**Crystals of space group I4/mcm: minimum direct gaps**

For 12 crystals of space group I4/mcm, the minimum direct gaps were calculated with LDA. The calculations were run in FLEUR MaX-R8.1, and the results are collected in the table. The calculations were done on structures that had previously been relaxed with PBE. Mean atomic masses are taken from the formulas and are not results of the calculations.

```
crystal,minimum direct gap (eV),mean atomic mass (u)
SrHfO3,3.975,63
SrZrO3,3.624,45
LaAlO3,3.569,43
CsPbF3,2.942,79
LuScO3,2.624,54
PbZrO3,2.228,69
CaTiO3,2.208,27
NaAuF4,1.940,49
SrTiO3,1.832,37
ScBiO3,1.226,60
AgAuF4,1.102,63
InTlTe2,0.647,144
```

In this table, mean atomic mass and minimum direct gap do not appear to be related in any clear way. The 3 crystals that contain strontium have a mean minimum direct gap of 3.144 eV, the others one of 2.054 eV.